Crystals of space group R3m that contain selenium and their volume per atom and formation energy

The table lists the volume per atom and formation energy of 12 crystals of space group R3m that contain selenium, calculated with rev-vdW-DF2 in VASP 6.6.1. The mean atomic mass is not a result of the calculations but follows directly from the chemical formula.

```
crystal       volume per atom (Å³)  mean atomic mass (u)  formation energy (eV/atom)
GaAgSeS                       20.7                  72.2                       −0.13
Sc2Ge3Se6                     23.7                  71.1                       −0.89
Ge2BiSbSe5                    26.2                  96.8                       −0.26
Sc2Ge3Te4Se2                  26.7                  88.7                       −0.62
HgSnTeSe                      27.6                 131.5                       −0.22
BiSbSe3                       28.0                 113.5                       −0.33
ScSbTe2Se                     28.7                 100.2                       −0.78
Sc3BiTe4Se2                   28.9                 101.2                       −1.08
InSe                          29.9                  96.9                       −0.48
BiSb3Te3Se3                   30.3                 119.4                       −0.24
HgSnSe2                       30.7                 119.3                       −0.16
BiSb3Te4Se2                   31.2                 124.3                       −0.20
```

With 31.2 Å³, BiSb3Te4Se2 has the largest volume per atom of all entries, whereas the volume per atom of GaAgSeS, 20.7 Å³, is the smallest. A higher mean atomic mass is, for most entries, accompanied by a larger volume per atom. Compared with InSe, HgSnTeSe combines a higher mean atomic mass (131.5 u versus 96.9 u) with a smaller volume per atom (27.6 Å³ versus 29.9 Å³), contrary to the tendency stated above.